Calculated formation energy and volume per atom of crystals of space group Cm

Calculations with MACE-MPA-0+D3(BJ) in MACE 0.3.16 provided the formation energy and volume per atom for the 7 crystals of space group Cm in the following table. No calculation is needed for the mean atomic mass, which is determined by the formula.

```json
[
  {"crystal": "Ti3GeO8", "mean atomic mass (u)": 28.69, "formation energy (eV/atom)": -2.8567, "volume per atom (Å³)": 11.8},
  {"crystal": "SiGeN2O", "mean atomic mass (u)": 28.95, "formation energy (eV/atom)": -1.2447, "volume per atom (Å³)": 12.8},
  {"crystal": "Rb3TaNb2O9", "mean atomic mass (u)": 51.14, "formation energy (eV/atom)": -2.6497, "volume per atom (Å³)": 13.8},
  {"crystal": "Pt2SnSe3S3", "mean atomic mass (u)": 93.55, "formation energy (eV/atom)": -0.4293, "volume per atom (Å³)": 21.4},
  {"crystal": "MnCdS2", "mean atomic mass (u)": 57.87, "formation energy (eV/atom)": -0.6682, "volume per atom (Å³)": 23.2},
  {"crystal": "In6AsP5", "mean atomic mass (u)": 76.56, "formation energy (eV/atom)": -0.1801, "volume per atom (Å³)": 26.3},
  {"crystal": "Cd2SeS", "mean atomic mass (u)": 83.96, "formation energy (eV/atom)": -0.6291, "volume per atom (Å³)": 27.1}
]
```

At 27.1 Å³, the volume per atom of Cd2SeS is the largest in the table, while Ti3GeO8 has the smallest, 11.8 Å³. On the whole, the volume per atom follows the mean atomic mass, with a higher mean atomic mass usually accompanied by a larger volume per atom. One case against the tendency: Pt2SnSe3S3, with a higher mean atomic mass than In6AsP5 (93.55 u against 76.56 u), has a volume per atom of 21.4 Å³, which is smaller than the 26.3 Å³ of In6AsP5. A mean volume per atom of 12.8 Å³ holds for the 3 crystals that contain oxygen, against 24.5 Å³ for all others. Whether every crystal listed here can actually be made is not something these calculations reveal, and some are known only on paper.